### Crystals that contain indium: band gap and mean nearest-neighbour distance

We ran r2SCAN calculations in VASP on 16 crystals that contain indium, and what you see in the table are the resulting band gap and mean nearest-neighbour distance.

```
crystal              band gap (eV)  mean nearest-neighbour distance (Å)
LiInAuSn (F-43m)               0.0                                2.981
GaIn3Te3Se (Cm)                0.0                                2.952
Li2MgIn (Heusler)              0.0                                2.876
In2AsP (Imm2)                  0.0                                2.759
GaInSe3 (I4/mcm)               0.0                                2.597
AlIn6As7 (Cm)                  0.4                                2.589
AlGaIn6P8 (Amm2)               0.0                                2.534
AlIn5As3P3 (Cm)                0.8                                2.533
AlGaInSbAs2 (Pm)               0.3                                2.529
AlIn2B2Sb5 (C222_1)            0.0                                2.475
AlIn3As2P2 (Fmm2)              1.1                                2.473
AlInCdTe2S2 (C2)               1.6                                2.446
YScIn2N4 (R3m)                 1.5                                2.324
InAu2BSe4 (I-4)                0.0                                2.285
ScGaIn4N6 (P3)                 1.2                                2.062
In2PO5 (P-1)                   2.7                                1.765
```

The mean nearest-neighbour distance spans from 1.765 Å for In2PO5 up to 2.981 Å for LiInAuSn. If you sort by mean nearest-neighbour distance, the band gap mostly goes down, so a larger mean nearest-neighbour distance tends to come with a smaller band gap. Against the trend, AlIn5As3P3 has a larger mean nearest-neighbour distance than InAu2BSe4, 2.533 Å against 2.285 Å, and a band gap that is larger, 0.8 eV against 0.0 eV. There is another exception in AlIn6As7 and AlIn2B2Sb5. Of the two, AlIn6As7 has the larger mean nearest-neighbour distance, 2.589 Å against 2.475 Å, yet its band gap is larger than that of AlIn2B2Sb5: 0.4 eV compared with 0.0 eV. So two crystals can match in mean nearest-neighbour distance and still differ in band gap: YScIn2N4 and InAu2BSe4 have 2.324 Å and 2.285 Å, but 1.5 eV and 0.0 eV.